Calculated values of Fermi velocity, maximum atomic spin moment and degree of spin polarisation near the Fermi level are given below for 15 crystals that contain cobalt. All were obtained with PBEsol using VASP 6.6.1. All crystal structures had first been relaxed with PBE before the values were calculated.

```
crystal,structure,mean Fermi velocity (×10⁵ m/s),max. spin moment of an atom (μB),degree of spin polarisation (%)
FeCoNiPt,Pmmm,3.553,2.9,49.8
Fe2CoAg,Pmmm,2.987,2.7,58.9
FeCo2Ni,C2/m,2.635,2.6,71.0
Fe2Co,Fmmm,3.790,2.5,42.1
CoAgPdPt,Pmmm,2.506,2.1,73.0
CoRh,WC type,3.488,1.9,18.7
CoRh,R-3m,3.426,1.9,29.5
CoPdPtRu,Pmmm,2.971,1.8,13.8
Co3Pd,C2/m,2.913,1.8,73.2
CoCu2Ag,C2/m,2.865,1.6,62.5
CoBC,P-6m2,1.847,1.6,87.0
CoRu,C2/m,3.071,1.0,8.1
TiAlCoPt,Pmmm,3.114,0.9,26.9
CoSi,CsCl type,2.521,0.5,55.1
Al2CoNi,P4/mmm,4.574,0.5,15.0
```

The highest Fermi velocity in the table is found for Al2CoNi (4.574 ×10⁵ m/s), the lowest for CoBC (1.847 ×10⁵ m/s). Where the Fermi velocity is higher, the degree of spin polarisation near the Fermi level is, as a rule, lower. An exception is formed by FeCoNiPt and CoPdPtRu: the Fermi velocity of FeCoNiPt (3.553 ×10⁵ m/s) is higher than that of CoPdPtRu (2.971 ×10⁵ m/s), yet its degree of spin polarisation near the Fermi level (49.8 %) is higher than that of CoPdPtRu (13.8 %). The Fermi velocity of Fe2CoAg (2.987 ×10⁵ m/s) is nearly the same as that of CoPdPtRu (2.971 ×10⁵ m/s), but the degree of spin polarisation near the Fermi level differs clearly: 58.9 % against 13.8 %.